Bulk modulus, Debye temperature, density and minimum optical phonon frequency of crystals of space group Cm

The table lists the bulk modulus, Debye temperature, density and minimum optical phonon frequency of 18 crystals of space group Cm, all calculated with PET-OMAD-S in UPET.

| crystal | bulk modulus (GPa) | elastic Debye temperature (K) | density (g/cm³) | min. optical phonon at Γ (cm⁻¹) |
|---|---|---|---|---|
| TaW2Si3 | 215.14 | 426.57 | 11.9 | 124.7 |
| TiWN | 257.68 | 475.41 | 11.5 | 119.4 |
| TaNbSb2 | 139.97 | 303.30 | 10.4 | 75.8 |
| HfTiCN | 244.72 | 624.08 | 9.7 | 124.4 |
| YScIn2N4 | 171.21 | 535.01 | 6.9 | 116.6 |
| Tl2CdSnSb4 | 38.37 | 162.40 | 6.6 | 25.5 |
| InB5Sb5As | 88.21 | 361.66 | 6.1 | 49.2 |
| Ge9Pb | 56.63 | 262.28 | 5.9 | 36.9 |
| BeCd4Te3Se2 | 46.56 | 186.94 | 5.7 | 28.8 |
| Cd4TeSe2S | 49.74 | 178.70 | 5.6 | 27.9 |
| Ga6Sb5As | 50.03 | 245.79 | 5.6 | 40.4 |
| AlIn2As2N | 76.40 | 302.42 | 5.5 | 66.5 |
| Al3Ga3InSb7 | 48.05 | 243.14 | 5.0 | 37.9 |
| YScAlN3 | 194.22 | 708.28 | 5.0 | 101.1 |
| Si2GeSnC2 | 130.10 | 509.04 | 5.0 | 115.3 |
| Al2GaIn3As3P3 | 65.17 | 307.68 | 4.5 | 53.2 |
| Sc5InN6 | 158.97 | 566.29 | 4.4 | 127.6 |
| Sc5AlN6 | 166.27 | 648.89 | 3.7 | 150.0 |

Looking at bulk modulus, the range runs from 38.37 GPa for Tl2CdSnSb4 up to 257.68 GPa for TiWN. As the bulk modulus goes up, the minimum optical phonon frequency mostly goes up with it.

Take TiWN and Sc5AlN6: the bulk modulus is higher for TiWN (257.68 GPa against 166.27 GPa), but the minimum optical phonon frequency is lower (119.4 cm⁻¹ against 150.0 cm⁻¹). YScAlN3 and Sc5InN6 break the trend too: YScAlN3 has the higher bulk modulus, 194.22 GPa against 158.97 GPa, yet its minimum optical phonon frequency is lower, 101.1 cm⁻¹ against 127.6 cm⁻¹. Averaged over the 7 crystals that contain nitrogen, the bulk modulus is 181.35 GPa, against 84.36 GPa for the rest.